**A survey of films with (010) faces: computed density of states near the Fermi level, work function, mean nearest-neighbour distance and surface energy**

For 10 films with (010) faces, the density of states near the Fermi level, work function, mean nearest-neighbour distance and surface energy listed in the table are results of calculations carried out with SIESTA 5.4.2 at the PBE level.

```
crystal        crystal structure    film  DOS within 0.2 eV of the Fermi level (states/eV per atom)  work function (eV)  mean nearest-neighbour distance (Å)  surface energy (J/m²)
HfTiN2(010)                 Pmmn   8.8 Å                                                       0.44                2.22                                 2.13                   1.50
TiTaNbC3(010)               Imm2   6.6 Å                                                       0.24                3.36                                 2.15                   1.59
VNi2(010)                   Immm   8.8 Å                                                       1.31                4.00                                 2.49                   3.19
Nb2SnS(010)                 Imm2   7.1 Å                                                       0.94                4.02                                 2.58                   1.53
NbMo2(010)                  Fmmm  11.3 Å                                                       0.75                4.13                                 2.72                   2.71
Ni2SiGe(010)              Pmc2_1   5.8 Å                                                       0.66                4.13                                 2.30                   2.00
WMo(010)                    Cmmm  13.5 Å                                                       0.68                4.25                                 2.70                   3.19
NiSi(010)                   Pnma   5.1 Å                                                       0.44                4.44                                 2.28                   1.95
NiPdGe2(010)              Pmn2_1  11.3 Å                                                       0.48                4.49                                 2.46                   1.43
Pt3Ge(010)                  C2/m   7.8 Å                                                       0.73                4.99                                 2.51                   1.91
```

In most of these crystals a larger mean nearest-neighbour distance is matched by a higher density of states near the Fermi level, although this holds as a tendency rather than a rule. One pair that goes against it is WMo(010) and VNi2(010). Although WMo(010) has the larger mean nearest-neighbour distance, 2.70 Å compared with 2.49 Å, its density of states near the Fermi level of 0.68 states/eV per atom is lower than the 1.31 states/eV per atom of VNi2(010). The comparison of VNi2(010) and Pt3Ge(010) is instructive: their mean nearest-neighbour distances, 2.49 Å and 2.51 Å, nearly coincide, yet their densities of states near the Fermi level of 1.31 states/eV per atom and 0.73 states/eV per atom are clearly apart.